For this entry we calculated the maximum zone-centre phonon frequency without LO shift, density and minimum optical phonon frequency of 16 crystals that contain selenium, using PET-OMAD-S as implemented in UPET. Unlike the other columns, the mean atomic mass is simply worked out from the formula.

```
crystal,structure,"max. phonon at Γ, no LO shift (cm⁻¹)",density (g/cm³),mean atomic mass (u),min. optical phonon at Γ (cm⁻¹)
HgPb2TeSe2,Immm,117.3,8.9,150,27
SnPb4Se5,I4/mmm,134.6,7.9,134,-34
RbIn3Se2,P6/mmm,136.9,5.7,98,-50
Cd2HgTe2Se,P3m1,164.8,6.5,127,22
NaLiLa2Se4,P4/mmm,170.2,4.8,78,-134
BiSbTe2Se,C2,177.6,7.3,133,30
Hg3SeS2,P-3m1,215.4,9.8,124,-92
Ga4Te3Se3,C2,244.6,5.4,90,42
OsSe2,Pa-3,265.7,11.1,116,112
Ca2MgSe3,P-3m1,284.6,4.0,57,90
Mg4TeSe3,P-43m,301.9,3.4,58,55
Mg2PbSe2S,P-3m1,303.1,5.6,74,68
FeSe2,Pnnm,303.6,7.4,71,141
Mg5Se4S,I-4m2,349.2,3.1,47,47
Mg3Zn4Se5S2,R3m,371.4,4.1,57,27
TeSeO6,P6/mmm,888.0,4.5,38,-202
```

Where the maximum zone-centre phonon frequency without LO shift is higher, the mean atomic mass is usually lower. An exception to watch for is BiSbTe2Se. Its maximum zone-centre phonon frequency without LO shift of 177.6 cm⁻¹ is above the 136.9 cm⁻¹ of RbIn3Se2, and still its mean atomic mass (133 u) is higher than that of RbIn3Se2 (98 u). The highest maximum zone-centre phonon frequency without LO shift belongs to TeSeO6, with 888.0 cm⁻¹, and the lowest maximum zone-centre phonon frequency without LO shift to HgPb2TeSe2, with 117.3 cm⁻¹. If you see a negative entry among these phonon frequencies, it is an imaginary frequency. That alone is enough to say the structure is not stable in this form.